Listed are 6 point defects in crystals that contain silicon with their gap between filled and empty levels and maximum atomic spin moment, as calculated in VASP with PBE+D3. Relaxation of the structures had been done with PBE, ahead of the calculations listed here.

```
crystal,crystal structure,defect,gap between filled and empty levels (eV),max. spin moment of an atom (μB)
Si4SnC5,R3m,"Si vacancy (site 1 of 4), cell of 29 atoms",0.00,0.00
Si2GeO6,C2,"Al-doped, cell of 36 atoms",0.00,0.15
SiO2,C2,"Ga-doped, cell of 24 atoms",0.00,0.17
Si5GeN8,I-4,"N interstitial, cell of 29 atoms",0.58,0.28
SiC,P6_3mc,"C interstitial, cell of 73 atoms",0.07,0.34
Si3N4,I-43d,6.25% C,0.89,0.35
```

On the whole, a larger maximum atomic spin moment went with a larger gap between filled and empty levels in this table. The comparison of the C interstitial in SiC with the N interstitial in Si5GeN8 ran the other way. With 0.34 μB against 0.28 μB, the C interstitial in SiC had the larger maximum atomic spin moment, yet its gap between filled and empty levels of 0.07 eV was smaller than the 0.58 eV of the N interstitial in Si5GeN8.